### Calculated minimum direct gaps of crystals that contain silicon

Below you will find 12 crystals that contain silicon. Their minimum direct gaps were computed with PBEsol in FLEUR MaX-R8.1. The mean atomic mass does not come out of the calculations but follows from the chemical formula.

| crystal | mean atomic mass (u) | minimum direct gap (eV) |
|---|---|---|
| Si5Sn (I-4m2) | 43 | 0.21 |
| Ca2Si (antifluorite) | 36 | 0.47 |
| ZrSiC2 (P6_3mc) | 36 | 0.83 |
| ZrSiO4 (Cmmm) | 31 | 1.37 |
| Si2GeSnO8 (Immm) | 31 | 2.45 |
| Hf3SiO8 (Cmmm) | 58 | 2.76 |
| SiC (wurtzite) | 20 | 3.86 |
| TiSiO4 (F-43m) | 23 | 4.34 |
| Si3N4 (P6_3/m) | 20 | 4.39 |
| SiO2 (rutile) | 20 | 5.32 |
| SiO2 (P4_12_12) | 20 | 5.56 |
| SiO2 (P3_221) | 20 | 6.00 |

On the whole, a higher mean atomic mass goes with a smaller minimum direct gap in this table. Expect some exceptions. Compare Hf3SiO8 with Ca2Si: Hf3SiO8 has a higher mean atomic mass (58 u versus 36 u), and still its minimum direct gap of 2.76 eV is larger than the 0.47 eV of Ca2Si. The 7 crystals that contain oxygen have a mean minimum direct gap of 3.97 eV. For the others the mean is 1.95 eV.